Exercise: lattice parameter b, density and lattice thermal conductivity at 300 K across crystals of space group Pnma

Using UPET 0.3.1 with PET-MAD-S 1.6, lattice parameter b, density and lattice thermal conductivity at 300 K were computed for 7 crystals of space group Pnma, and these values make up the table below.

\begin{tabular}{lrrr}
\hline
crystal & b (Å) & density (g/cm³) & lattice thermal conductivity at 300 K (W/(m K)) \\
\hline
CuPS & 3.57 & 4.06 & 9.10 \\
CaF2 & 3.57 & 3.51 & 2.88 \\
CuAsS2 & 3.63 & 4.24 & 2.83 \\
CuPSe & 3.73 & 4.96 & 7.14 \\
CuSbS2 & 3.81 & 4.95 & 2.71 \\
CuBiS2 & 3.93 & 6.34 & 2.23 \\
YCuS2 & 3.93 & 4.43 & 2.17 \\
\hline
\end{tabular}

The lattice thermal conductivity at 300 K ranges from 2.17 W/(m K) for YCuS2 up to 9.10 W/(m K) for CuPS. If the rows are compared pairwise, the one with the higher lattice thermal conductivity at 300 K usually has the smaller lattice parameter b. Compare CuPSe with CaF2. With 7.14 W/(m K) against 2.88 W/(m K), CuPSe has the higher lattice thermal conductivity at 300 K, and still its lattice parameter b is larger: 3.73 Å against 3.57 Å. Along CuAsS2 2.83 W/(m K), CuSbS2 2.71 W/(m K), CuBiS2 2.23 W/(m K), where one element moves down its group, the lattice thermal conductivity at 300 K goes down with each step.